Using VASP 6.6.1 at the LAK level, the maximum atomic spin moment and density of states near the Fermi level were obtained for 9 crystals of space group R3. They are listed below. Before these calculations, the structures were relaxed with PBEsol.

\begin{tabular}{lrr}
\hline
crystal & max. spin moment of an atom (μB) & DOS within 0.2 eV of the Fermi level (states/eV per atom) \\
\hline
Co3RuSi4 & 1.0 & 0.286 \\
Cr2AlCuSe6 & 3.0 & 0.437 \\
MnAlBi2O6 & 3.8 & 0.299 \\
MnFeBi2O6 & 3.8 & 0.421 \\
TiFe2BiO6 & 3.9 & 0.709 \\
Co3Ni3Pd & 2.0 & 0.836 \\
NbCr2AlS6 & 2.8 & 0.255 \\
NbCr2AlTe6 & 3.0 & 0.265 \\
MnCr3Si4 & 2.2 & 0.480 \\
\hline
\end{tabular}

The extremes of maximum atomic spin moment are TiFe2BiO6 with 3.9 μB and Co3RuSi4 with 1.0 μB. Across this table, the density of states near the Fermi level gives no clear guide to the maximum atomic spin moment. Splitting the table, the 3 crystals that contain oxygen average 3.8 μB in maximum atomic spin moment, while the others average 2.3 μB.